**Table of crystals that contain bismuth with their minimum optical phonon frequency, volume per atom and density**

For 7 crystals that contain bismuth, the table gives the minimum optical phonon frequency, volume per atom and density that CHGNet 0.3.0+D3(BJ) calculations in the chgnet package yield. We take the mean atomic mass from the chemical formula. No calculation is needed for it.

| crystal | structure | min. optical phonon at Γ (cm⁻¹) | mean atomic mass (u) | volume per atom (Å³) | density (g/cm³) |
|---|---|---|---|---|---|
| YPtBi | half-Heusler | 74 | 164 | 24.75 | 11.027 |
| BiSbTe3 | R3m | 22 | 143 | 32.49 | 7.295 |
| BiTeBr | Pnma | 17 | 139 | 31.96 | 7.212 |
| YPdBi | half-Heusler | 96 | 135 | 24.43 | 9.160 |
| YNiBi | half-Heusler | 102 | 119 | 22.10 | 8.930 |
| Bi2O3 | Fd-3m | 57 | 93 | 17.56 | 8.814 |
| LiV4BiO12 | P-1 | -58 | 34 | 11.86 | 4.756 |

Of all entries, YNiBi has the highest minimum optical phonon frequency, at 102 cm⁻¹, and LiV4BiO12 the lowest minimum optical phonon frequency, at -58 cm⁻¹. In most cases, a crystal with a higher minimum optical phonon frequency also shows a higher density.

The tendency does not hold for YNiBi and YPtBi. Although YNiBi has a higher minimum optical phonon frequency (102 cm⁻¹ against 74 cm⁻¹), its density is lower than that of YPtBi (8.930 g/cm³ against 11.027 g/cm³). The minimum optical phonon frequency drops steadily as we replace one element by the next one down its group: YNiBi 102 cm⁻¹, YPdBi 96 cm⁻¹, YPtBi 74 cm⁻¹. The table lists imaginary frequencies as negative numbers. Any such value shows that the structure, as given, is not stable.